**Crystals of space group P4/mmm that contain oxygen: minimum direct gaps**

What follows is a table of minimum direct gaps for 7 crystals of space group P4/mmm that contain oxygen, computed with r2SCAN+rVV10 in the unnamed plane-wave code. For the crystal structures, a relaxation with another method, PBE, was done first. Only the mean atomic mass is not a calculated value here. It is taken from the formula of each crystal. One caution: a calculation of this kind does not show that a crystal can be made. Some of the ones here exist only on paper.

```
crystal	minimum direct gap (eV)	mean atomic mass (u)
Ca2TiSnO6	2.85	34.27
LaYSc2O6	3.01	41.37
Ba2TiSnO6	2.41	53.72
LaYAl2O6	3.74	37.78
TiSnPb2O6	2.17	67.70
Ba2ZrHfO6	3.99	64.04
Sr2ZrHfO6	4.27	54.09
```

If you sort the crystals by mean atomic mass, the minimum direct gap jumps around without any clear trend. Of the crystals in the table, Sr2ZrHfO6 has the largest minimum direct gap (4.27 eV) and TiSnPb2O6 the smallest minimum direct gap (2.17 eV). The mean atomic mass is almost identical for Ba2TiSnO6 and Sr2ZrHfO6, at 53.72 u and 54.09 u. Their minimum direct gap is not: 2.41 eV for Ba2TiSnO6 and 4.27 eV for Sr2ZrHfO6. The 3 crystals that contain titanium have a mean minimum direct gap of 2.48 eV, the others one of 3.75 eV.